The following table reports calculated minimum direct gap and lattice parameter a for 8 crystals with the half-Heusler structure, obtained with r2SCAN in GPAW 26.7.0. The mean atomic mass listed in the table is not a calculated quantity but follows directly from the chemical formula.

```
crystal  minimum direct gap (eV)  mean atomic mass (u)  a (Å)
LiInSi                       1.0                 49.95  6.232
ScAuGe                       1.0                104.85  6.239
ZrNiSn                       1.2                 89.54  6.113
ZrTeO                        1.2                 78.27  6.355
NbFeBi                       1.5                119.24  6.051
TiRuTe                       1.7                 92.18  6.098
ZrCoSb                       2.0                 90.64  6.063
SrHF                         5.1                 35.88  5.813
```

In general, the minimum direct gap decreases as the lattice parameter a increases, so that a larger lattice parameter a mostly goes with a smaller minimum direct gap. Comparing ZrTeO and LiInSi shows a deviation from this behaviour, since ZrTeO combines a larger lattice parameter a (6.355 Å against 6.232 Å) with a minimum direct gap that is larger (1.2 eV against 1.0 eV). The largest lattice parameter a in the table belongs to ZrTeO (6.355 Å) and the smallest lattice parameter a to SrHF (5.813 Å).